Below are the maximum atomic spin moment and substitution energy of 15 point defects in crystals that contain zinc. They were calculated, not measured. The method was PBE, and the program was Quantum ESPRESSO.

| crystal | crystal structure | defect | max. spin moment of an atom (μB) | substitution energy (eV) |
|---|---|---|---|---|
| Mn2ZnSe4 | I4_1/amd | Mg-doped, cell of 28 atoms | 3.76 | -0.9 |
| MgZn2O3 | Imm2 | Mn-doped, cell of 30 atoms | 3.87 | 0.2 |
| MgZn3O4 | Amm2 | Mn-doped, cell of 32 atoms | 3.84 | 0.2 |
| Zn2SiSnO6 | R3 | Cu-doped, cell of 40 atoms | 0.63 | 2.4 |
| Zn5CdO6 | Pmm2 | Cu-doped, cell of 24 atoms | 0.58 | 2.4 |
| MgZn2CdO4 | Cm | Cu-doped, cell of 32 atoms | 0.57 | 2.4 |
| Zn2SiO4 | I-42d | Cu-doped, cell of 28 atoms | 0.62 | 2.5 |
| Mg2ZnCl6 | – | S-doped, sheet, cell of 27 atoms | 0.47 | 2.6 |
| MgZn2Cd2O5 | R3m | Ag-doped, cell of 30 atoms | 0.27 | 2.7 |
| ZnGeN2 | R3m | Ag-doped, cell of 28 atoms | 0.16 | 3.2 |
| ZnBeO2 | P3m1 | Cu-doped, cell of 36 atoms | 0.53 | 4.4 |
| ZnCr2O4 | I4_1/amd | H-doped, cell of 28 atoms | 2.54 | 4.5 |
| Mg2Zn3O5 | R3m | N-doped, cell of 30 atoms | 0.37 | 4.8 |
| ZnBe3O4 | Amm2 | N-doped, cell of 32 atoms | 0.47 | 5.6 |
| MgZnO2 | P3m1 | N-doped, cell of 36 atoms | 0.48 | 5.7 |

The largest maximum atomic spin moment in the table belongs to Mn-doped MgZn2O3, with 3.87 μB. The smallest belongs to Ag-doped ZnGeN2, with 0.16 μB. Where the substitution energy is higher, the maximum atomic spin moment is mostly smaller. An exception appears with N-doped MgZnO2 and Ag-doped ZnGeN2. With 5.7 eV, N-doped MgZnO2 has the higher substitution energy, while Ag-doped ZnGeN2 has 3.2 eV. The maximum atomic spin moment of N-doped MgZnO2, 0.48 μB, is larger than the 0.16 μB of Ag-doped ZnGeN2. The energies are for neutral defects. The pure elements serve as the source and sink of exchanged atoms.